# Table of distance to the site's neighbours and substitution energy for arsenic-doped crystals that contain indium

Below are the distance to the site's neighbours and substitution energy of 7 arsenic-doped crystals that contain indium, all calculated with HSE06 in the unnamed code.

| crystal | crystal structure | defect | mean distance to neighbours (Å) | substitution energy (eV) |
|---|---|---|---|---|
| InN | wurtzite | As-doped, cell of 48 atoms | 1.8521 | 2.06 |
| In2O3 | R-3c | As-doped, cell of 30 atoms | 2.1681 | 2.81 |
| Sc3InN2 | P6_3/mmc | As-doped, cell of 36 atoms | 2.5041 | 3.11 |
| In4CuAg3Te8 | P-4 | As-doped, cell of 32 atoms | 2.5568 | 1.39 |
| ScInTe2 | R3m | As-doped, cell of 28 atoms | 2.7449 | 0.96 |
| ScInSe2 | R3m | As-doped, cell of 52 atoms | 2.7811 | 1.79 |
| In | I4/mmm | As-doped, cell of 32 atoms | 3.2816 | 0.45 |

Looking at distance to the site's neighbours, As-doped In comes out highest at 3.2816 Å and As-doped InN lowest at 1.8521 Å. On the whole, the substitution energy falls as the distance to the site's neighbours rises in this table. Against this, As-doped Sc3InN2 has a larger distance to the site's neighbours than As-doped InN (2.5041 Å against 1.8521 Å), while its substitution energy is higher: 3.11 eV against 2.06 eV. These are neutral defects. The energies assume the atoms are exchanged with the pure elements.